# Calculated shear modulus, mean nearest-neighbour distance and transverse speed of sound for crystals of four elements

None of the numbers in this table were measured. They are the shear modulus, mean nearest-neighbour distance and transverse speed of sound of 15 crystals of four elements, computed with SevenNet-l3i5 in SevenNet.

| crystal | structure | shear modulus (GPa) | mean nearest-neighbour distance (Å) | transverse speed of sound (km/s) |
|---|---|---|---|---|
| BaSr3Cl4F4 | I4mm | 19.71 | 2.7397 | 2.2 |
| Ta5NbHgSn | Pmm2 | 36.96 | 2.7230 | 1.6 |
| Mg2Cd2TeS3 | Pmmm | 26.37 | 2.7088 | 2.4 |
| HfTi2WSi4 | Pmm2 | 62.83 | 2.5983 | 2.9 |
| TaPb2BiS6 | C2/m | 12.61 | 2.5721 | 1.4 |
| YBi3Se2O4 | Amm2 | 25.87 | 2.4930 | 1.8 |
| NiIr3Si3Ge | Pm | 42.59 | 2.4088 | 1.9 |
| NiPtRu2Si8 | R3m | 18.53 | 2.3895 | 1.7 |
| AlW3MoS8 | R3m | 28.27 | 2.3383 | 2.1 |
| Sc2AlInN4 | P2/m | 83.06 | 2.1921 | 4.0 |
| Y2ZrHfO7 | Imma | 88.21 | 2.1381 | 3.7 |
| LaGa2BiO6 | P4/mmm | 84.68 | 2.1111 | 3.2 |
| AlGa5SbN5 | Cm | 25.76 | 1.9891 | 2.2 |
| Ga3WMo2O12 | C2/m | 75.89 | 1.9500 | 3.4 |
| CrCoNi2B4 | Pm | 86.02 | 1.9486 | 3.5 |

Crystals with a higher shear modulus tend to have a higher transverse speed of sound as well. One exception is Ta5NbHgSn. Its shear modulus of 36.96 GPa is higher than the 19.71 GPa of BaSr3Cl4F4, but its transverse speed of sound, at 1.6 km/s, is lower than that of BaSr3Cl4F4, at 2.2 km/s. NiIr3Si3Ge and Mg2Cd2TeS3 also go against the trend. Although NiIr3Si3Ge has the higher shear modulus of the two (42.59 GPa versus 26.37 GPa), the transverse speed of sound of NiIr3Si3Ge is lower: 1.9 km/s, compared with 2.4 km/s for Mg2Cd2TeS3.